The table below lists the minimum direct gaps of 10 crystals of space group C2/c, which I calculated with mBJ in VASP. For the structures I relied on a prior relaxation with PBE, a separate method from the one behind these numbers. The column with the mean atomic mass needs no calculation, since the formula already fixes it.

```
crystal  minimum direct gap (eV)  mean atomic mass (u)
SiO2                       8.524                  20.0
V2O5                       2.143                  26.0
Li5HfP3                    1.522                  34.0
Nb2O5                      3.445                  38.0
Si2Ge                      1.164                  42.9
NaLiGe2                    0.810                  43.8
LiBiO3                     1.905                  52.8
Ta2O5                      4.432                  63.1
CsGaS2                     4.479                  66.7
Ag2PbO2                    2.036                  91.0
```

- If we sort the table by minimum direct gap, NaLiGe2 comes at one end with 0.810 eV and SiO2 at the other with 8.524 eV.
- If there is a connection between mean atomic mass and minimum direct gap in these crystals, the table does not show it clearly.
- Splitting the table into the 3 crystals that contain lithium and the rest, I find mean values of minimum direct gap of 1.412 eV and 3.746 eV.
- Consider V2O5 2.143 eV, Nb2O5 3.445 eV, Ta2O5 4.432 eV. Each step replaces an element by the next one down the same group, and each step raises the minimum direct gap.